Volume per atom and maximum atomic spin moment of crystals of space group P-1 that contain fluorine

This entry holds the volume per atom and maximum atomic spin moment of 8 crystals of space group P-1 that contain fluorine, as calculated with PBE+U in VASP. The mean atomic mass column comes from the formulas, not from the calculations.

| crystal | volume per atom (Å³) | mean atomic mass (u) | max. spin moment of an atom (μB) |
|---|---|---|---|
| Cs3MnF6 | 22.04 | 56.77 | 3.8 |
| CsRb2CoF6 | 20.50 | 47.68 | 3.3 |
| Rb3MnF6 | 19.39 | 42.53 | 3.8 |
| Ba2VNi2F12 | 14.01 | 39.47 | 1.8 |
| K4CoPd3F12 | 15.43 | 38.13 | 2.7 |
| Rb2MnFe3F10 | 16.99 | 36.46 | 4.7 |
| CrFeF5 | 13.62 | 28.98 | 3.8 |
| K3MnF6 | 17.43 | 28.62 | 3.8 |

On the whole, the volume per atom rises with the mean atomic mass: where the mean atomic mass is higher, the volume per atom is mostly larger too. Ba2VNi2F12 and K3MnF6 go against this tendency. Ba2VNi2F12 has the higher mean atomic mass (39.47 u against 28.62 u), yet its volume per atom is smaller (14.01 Å³ against 17.43 Å³). Of all entries, Cs3MnF6 shows the largest volume per atom (22.04 Å³) and CrFeF5 the smallest (13.62 Å³).

Calculations of this kind do not show whether all of these crystals can be made. Some of them exist only on paper.